The table below lists the change in volume per atom, distance to the site's neighbours and density of states near the Fermi level of 16 point defects in crystals that contain tungsten, all calculated at the PBEsol level with VASP.

```
crystal	crystal structure	defect	change in volume (%)	mean distance to neighbours (Å)	DOS within 0.4 eV of the Fermi level (states/eV per atom)
Ti2W2SiC3	P-3m1	8.33% Nb	0.2	2.2013	0.40
WMo2	I4/mmm	Ti-doped, cell of 27 atoms	0.0	2.7292	0.56
WB2	P6_3/mmc	S-doped, cell of 24 atoms	2.2	1.9807	0.24
TaWN2	Pmm2	25% O	2.2	2.2625	0.52
W4MoN5	P-6m2	O-doped, cell of 40 atoms	0.8	2.2923	0.52
GaW3N	Pm-3m	14.3% S	3.3	2.2312	0.45
HfTiW2O8	Cmm2	6.25% H	-0.5	2.0056	0.39
ZrAl6W	C2/m	2.78% Sn, +1% biaxial strain in the (001) plane	0.4	2.9113	0.32
TiRu5W4	P4/mmm	12.5% Ta	0.6	2.7855	0.88
Al5W3	Pmmm	10% Cd	2.8	2.8396	0.61
W2C	P-31m	5.56% Ti	-0.2	2.1002	0.51
PtWMo2	Amm2	Ta-doped, cell of 32 atoms	0.5	2.8194	0.83
W3Mo5N8	P3m1	4.17% O	0.2	2.2192	0.41
RuWO5	Amm2	10% N	-0.1	1.8475	0.29
Zr3W3C5	Cm	11.1% Hf	-0.3	2.2435	0.36
ReWO6	P4/mbm	Ta-doped, cell of 32 atoms	0.6	1.9584	0.14
```

A higher density of states near the Fermi level tends to accompany a larger distance to the site's neighbours in this table. Compare TaWN2 with 25% O with ZrAl6W with 2.78% Sn. With 0.52 states/eV per atom against 0.32 states/eV per atom, TaWN2 with 25% O has a higher density of states near the Fermi level, yet its distance to the site's neighbours of 2.2625 Å is smaller than the 2.9113 Å of ZrAl6W with 2.78% Sn. The tendency is also broken by W2C with 5.56% Ti and Zr3W3C5 with 11.1% Hf. Of the two, W2C with 5.56% Ti has the higher density of states near the Fermi level, 0.51 states/eV per atom as against 0.36 states/eV per atom, while its distance to the site's neighbours (2.1002 Å) is nonetheless smaller than that of Zr3W3C5 with 11.1% Hf (2.2435 Å). A mean density of states near the Fermi level of 0.27 states/eV per atom is found for the 3 crystals that contain oxygen, and one of 0.51 states/eV per atom for the remaining crystals. No crystal in the table exceeds TiRu5W4 with 12.5% Ta in density of states near the Fermi level (0.88 states/eV per atom), and none falls below Ta-doped ReWO6 (0.14 states/eV per atom).